## Change in volume per atom, maximum gap near the Fermi level and distance to the site's neighbours for a set of point defects in crystals that contain zinc

Listed here are change in volume per atom, maximum gap near the Fermi level and distance to the site's neighbours for 9 point defects in crystals that contain zinc. They were obtained from calculations with GPAW at the PBE level.

| crystal | crystal structure | defect | change in volume (%) | max. gap near the Fermi level (eV) | mean distance to neighbours (Å) |
|---|---|---|---|---|---|
| ZnIn2Se4 | I-42m | 25% Si | -1.9 | 0.581 | 2.3298 |
| ZnCdTe2 | P3m1 | 5.56% As | -1.4 | 0.600 | 2.5653 |
| ZnTe | zinc blende | I-doped, cell of 32 atoms | 2.3 | 1.051 | 2.9156 |
| ZnCd3S4 | P-43m | Br-doped, cell of 32 atoms | 2.9 | 1.136 | 2.8506 |
| ZnS | P6_3mc | 4.17% P | 0.1 | 1.732 | 2.3302 |
| Mg3ZnO4 | P4/mmm | F-doped, +1.6% biaxial strain in the (001) plane, cell of 32 atoms | 1.9 | 1.702 | 2.2643 |
| Mg5ZnSe6 | Cmmm | 16.7% Br | 3.9 | 0.687 | 2.8438 |
| ZnCd2S3 | P3m1 | 16.7% P | -0.5 | 0.281 | 2.5676 |
| Zn2TeSe | P3m1 | 25% Al | 3.4 | 0.337 | 2.6053 |

No clear dependence of the maximum gap near the Fermi level on the change in volume per atom can be read from the table. A mean maximum gap near the Fermi level of 0.535 eV is found for the 3 crystals that contain selenium, and one of 1.084 eV for the rest.